Computed Poisson's ratio, maximum zone-centre phonon frequency without LO shift, longitudinal speed of sound and transverse speed of sound of selected crystals that contain selenium

For 10 crystals that contain selenium, the table reports the Poisson's ratio, maximum zone-centre phonon frequency without LO shift, longitudinal speed of sound and transverse speed of sound, computed at the MACE-MPA-0 level in MACE.

| crystal | structure | Poisson's ratio | max. phonon at Γ, no LO shift (cm⁻¹) | longitudinal speed of sound (km/s) | transverse speed of sound (km/s) |
|---|---|---|---|---|---|
| Hg6TeSe2S3 | P3m1 | 0.352 | 241.8 | 2.85 | 1.360 |
| GaTlSeO | Pmm2 | 0.406 | 490.4 | 2.93 | 1.167 |
| BaLi4Se2I2 | P4/mmm | 0.296 | 374.0 | 3.23 | 1.740 |
| Pt3P2Se2 | I2_13 | 0.386 | 415.3 | 3.42 | 1.473 |
| GaCuTeSe | P4/mmm | 0.292 | 121.0 | 3.70 | 2.006 |
| Cu2HgSiSe4 | I-42m | 0.340 | 365.1 | 3.76 | 1.852 |
| CuGe3TeSe3 | P4/mmm | 0.276 | 122.8 | 4.13 | 2.296 |
| Mg3Zn2CdSe6 | P31m | 0.325 | 266.3 | 4.18 | 2.130 |
| Zr5Se3S | Cm | 0.294 | 253.9 | 4.69 | 2.532 |
| Zn5SeS4 | R3m | 0.305 | 312.2 | 5.03 | 2.662 |

The maximum zone-centre phonon frequency without LO shift ranges from 121.0 cm⁻¹ for GaCuTeSe to 490.4 cm⁻¹ for GaTlSeO. As a tendency, the maximum zone-centre phonon frequency without LO shift is higher for crystals whose Poisson's ratio is higher. The tendency does not hold for Hg6TeSe2S3 and BaLi4Se2I2. Although the Poisson's ratio of Hg6TeSe2S3 is higher (0.352 compared with 0.296), its maximum zone-centre phonon frequency without LO shift, 241.8 cm⁻¹, is lower than that of BaLi4Se2I2, 374.0 cm⁻¹.